**Calculated maximum zone-centre phonon frequency without LO shift, density, band gap and volume per atom of crystals of three elements**

This section reports maximum zone-centre phonon frequency without LO shift, density, band gap and volume per atom of 11 crystals of three elements, computed with PW91 in VASP 6.6.1.

```
crystal         structure  max. phonon at Γ, no LO shift (cm⁻¹)  density (g/cm³)  band gap (eV)  volume per atom (Å³)
ZrSiS              P4/nmm                                   337             4.88            0.0                  17.2
ZnCdTe2             P-4m2                                   160             5.49            0.7                  32.8
Na3AuO              Pm-3m                                   347             4.77            1.0                  19.6
ZnGeN2                R3m                                   746             5.71            0.0                  12.1
SnSiO4               Cmmm                                   805             5.72            1.8                  10.2
CsBiO3   cubic perovskite                                   363             7.50            0.0                  17.3
Cd2AsCl              P3m1                                   198             4.52            0.0                  30.8
SrCaO2               R-3m                                   438             4.20            3.4                  15.8
HgCdTe2             P-4m2                                   136             6.45            0.0                  36.6
CdHgS2              P-4m2                                   264             5.90            0.2                  26.6
InCuO2               R-3m                                   630             6.13            0.3                  14.2
```

SnSiO4 has the highest maximum zone-centre phonon frequency without LO shift in this set (805 cm⁻¹). The lowest value is that of HgCdTe2 (136 cm⁻¹). The volume per atom and the maximum zone-centre phonon frequency without LO shift broadly move in opposite directions: a larger volume per atom usually comes with a lower maximum zone-centre phonon frequency without LO shift. Na3AuO and ZrSiS do not follow this tendency. Na3AuO has the larger volume per atom (19.6 Å³ against 17.2 Å³), but its maximum zone-centre phonon frequency without LO shift (347 cm⁻¹) is higher than that of ZrSiS (337 cm⁻¹). For the 4 crystals in the table that contain cadmium, the maximum zone-centre phonon frequency without LO shift averages 190 cm⁻¹. The remaining crystals average 524 cm⁻¹. PW91 generally overestimates volumes slightly, which makes the densities slightly too low.